Calculated values of outward shift of the neighbours, defect formation energy, maximum shift of a host atom and gap between filled and empty levels across point defects in crystals that contain aluminium

Using the unnamed code at the PBEsol level, we calculated the outward shift of the neighbours, defect formation energy, maximum shift of a host atom and gap between filled and empty levels of 8 point defects in crystals that contain aluminium. The results are tabulated below.

```
crystal	crystal structure	defect	mean outward shift of neighbours (Å)	defect formation energy (eV)	max. shift of a host atom (Å)	gap between filled and empty levels (eV)
Al3Ga4Sb7	R3m	Sb vacancy (site 3 of 7), cell of 41 atoms	-0.56	3.04	0.9	0.0
Al2In5P5N2	Imm2	P-on-N antisite (next to 2 Al and 2 In), cell of 28 atoms	0.30	-0.50	0.4	0.2
AlIn4As2P3	R3m	P vacancy (next to 1 Al and 3 In), cell of 29 atoms	-0.27	2.56	0.4	0.0
ScAlGa2O6	R3	Al-on-Sc antisite, cell of 40 atoms	-0.12	1.42	0.2	3.8
AlInBAs3	Imm2	Al-on-In antisite, cell of 30 atoms	-0.13	-0.74	0.2	0.3
ScAl3Ga2N6	Cm	Sc-on-Ga antisite (site 1 of 2), cell of 36 atoms	0.09	-2.07	0.1	3.3
AlN	wurtzite	N vacancy, +2.4% biaxial strain in the (0001) plane, cell of 47 atoms	-0.02	6.04	0.1	0.0
Al4In4Sb5As3	R3m	As-on-Al antisite (next to 4 Sb), cell of 48 atoms	0.10	1.44	0.1	0.0
```

For the Al-on-Sc antisite in ScAlGa2O6, the defect formation energy is 1.42 eV and the gap between filled and empty levels 3.8 eV. For the As-on-Al antisite in Al4In4Sb5As3, the figures are 1.44 eV and 0.0 eV, so a similar defect formation energy comes with a clearly different gap between filled and empty levels. The defect formation energy and the gap between filled and empty levels broadly move in opposite directions: crystals with a higher defect formation energy mostly show a smaller gap between filled and empty levels. Compare the Al-on-Sc antisite in ScAlGa2O6 with the Al-on-In antisite in AlInBAs3: the former has the higher defect formation energy, at 1.42 eV against -0.74 eV, but its gap between filled and empty levels of 3.8 eV is larger than the 0.3 eV of the Al-on-In antisite in AlInBAs3. Averaged over the 3 crystals that contain gallium, the gap between filled and empty levels is 2.4 eV. The remaining crystals average 0.1 eV. Defect energies are given for neutral defects, with atoms exchanged with the pure elements.